Crystals that contain oxygen and their net spin moments per atom

The table below lists the net spin moments per atom of 18 crystals that contain oxygen, calculated with r2SCAN in VASP. All structures had first been relaxed with a separate method, PBEsol. The mean atomic mass column needs no calculation of the crystal. The formula fixes it.

| crystal | structure | net moment per atom (μB) | mean atomic mass (u) |
|---|---|---|---|
| NdIO | P4/nmm | 1.00 | 95.71 |
| RuBiO3 | cubic perovskite | 0.23 | 71.61 |
| CeFePO | P4/nmm | 0.15 | 60.73 |
| TaFeSn2O6 | Fm-3m | 0.50 | 57.02 |
| CrW2S6O3 | Cmmm | 0.21 | 55.00 |
| CuRh2O4 | spinel | 0.14 | 47.62 |
| TaNbV2O8 | Pmm2 | 0.33 | 41.98 |
| CaLaNi2O6 | Fm-3m | 0.09 | 39.24 |
| Ti2MnSnO6 | R3 | 0.50 | 36.54 |
| NbVO4 | Pmma | 0.33 | 34.64 |
| KCrAs2O7 | C2 | 0.27 | 32.08 |
| MgNi2O3 | P-3m1 | 0.67 | 31.61 |
| MgCuO2 | P3m1 | 0.24 | 29.96 |
| Ti3O5 | Cmcm | 0.25 | 27.95 |
| LiMgFe4O8 | F-43m | 1.36 | 27.33 |
| SrV2P4O14 | P-1 | 0.19 | 25.59 |
| MnFeC2O6 | R-3 | 0.90 | 23.08 |
| Mg3CoSi2O8 | Pmc2_1 | 0.21 | 22.57 |

Start with the extremes: the net spin moment per atom is largest for LiMgFe4O8, at 1.36 μB, and smallest for CaLaNi2O6, at 0.09 μB. Sorting by net spin moment per atom does not sort the crystals by mean atomic mass in any clear way, so the two seem unrelated in this table. The 4 crystals that contain iron have a mean net spin moment per atom of 0.73 μB, the others one of 0.33 μB.